**Films that contain sulfur: minimum direct gap and ionisation energy**

The following table collects minimum direct gap and ionisation energy for 18 films that contain sulfur. These are calculated values, obtained with PBE using VASP. The crystal structures were relaxed beforehand with PBEsol, a different method from the one used for these values.

```
crystal	crystal structure	film	minimum direct gap (eV)	ionisation energy (eV)
ZrS2(001)	P2_1/c	15.6 Å	1.110	5.41
Pb6Te3Se2S(010)	C2/m	13.2 Å	0.773	4.65
GaInS3(11-20)	R3c	12.7 Å	1.466	6.60
Cd5TeSeS3(11-20)	R3m	6.4 Å	1.599	5.60
HgSO4(100)	Pmn2_1	16.4 Å	1.972	7.56
Al6SeC3S2(10-10)	P31m	15.5 Å	1.512	4.67
CdS(110)	zinc blende	8.2 Å	1.750	5.97
Mg5Se2S3(010)	Cm	6.1 Å	2.820	5.93
PdPtSe2S2(001)	P2_1/c	11.2 Å	0.255	5.03
Pb5Te2S3(11-20)	R-3m	8.6 Å	1.179	4.58
Ge2SnS3(11-20)	P3m1	5.8 Å	0.730	4.43
Pb5TeSeS3(11-20)	R3m	8.6 Å	1.205	4.64
Pb4SeS3(10-10)	R-3m	6.1 Å	0.476	4.55
SnSeS(110)	Imma	5.3 Å	1.148	5.64
LiGaS2(11-20)	P3m1	15.2 Å	1.438	5.78
CdHg2S3(11-20)	P3m1	6.2 Å	1.159	5.59
Cd2SeS(11-20)	P3m1	6.3 Å	1.929	5.92
CuAgS(100)	Cmcm	3.9 Å	2.467	5.32
```

There is a tendency in the table for the ionisation energy to be higher where the minimum direct gap is larger. Al6SeC3S2(10-10) and SnSeS(110) are one example that goes against this tendency. Al6SeC3S2(10-10) has the larger minimum direct gap (1.512 eV against 1.148 eV), but its ionisation energy is lower: 4.67 eV against 5.64 eV.